### Crystals of space group R3m that contain carbon: volume per atom, density of states near the Fermi level and Fermi velocity

This covers 13 crystals of space group R3m that contain carbon. The volume per atom, density of states near the Fermi level and Fermi velocity in the table were all obtained from rev-vdW-DF2 calculations in Quantum ESPRESSO.

```
crystal  volume per atom (Å³)  DOS within 0.2 eV of the Fermi level (states/eV per atom)  mean Fermi velocity (×10⁵ m/s)
GeSnPbC                 24.15                                                       0.21                            4.99
GePbTeC                 21.66                                                       0.24                           12.36
BeSnTeC                 18.12                                                       0.57                            7.07
TaSiSnC                 16.34                                                       0.55                            4.59
WC                      10.45                                                       0.42                            4.43
TiBeTeC                 15.51                                                       0.69                            3.23
BeGeTeC                 16.74                                                       0.53                            7.16
Si2SnC                  17.10                                                       0.30                            9.16
ZrBeTeC                 16.72                                                       0.71                            3.72
TaSiC2                  12.73                                                       0.43                            3.77
SiSn2C                  20.37                                                       0.41                            6.95
NbSiC2                  12.74                                                       0.56                            2.97
GePbC2                  15.60                                                       0.38                            4.98
```

As a rule, a higher Fermi velocity goes along with a larger volume per atom in this table, though it doesn't hold for every pair. Si2SnC doesn't fit that tendency. Its Fermi velocity is higher than that of GeSnPbC (9.16 ×10⁵ m/s against 4.99 ×10⁵ m/s), yet its volume per atom is smaller (17.10 Å³ against 24.15 Å³). A further case is WC versus TiBeTeC: with 4.43 ×10⁵ m/s against 3.23 ×10⁵ m/s, WC has a higher Fermi velocity, but with 10.45 Å³ against 15.51 Å³, its volume per atom is smaller. The largest volume per atom here belongs to GeSnPbC, at 24.15 Å³. The smallest volume per atom belongs to WC, at 10.45 Å³.

Calculations of this kind can't show whether all of these crystals can be made. A few of them exist only on paper so far.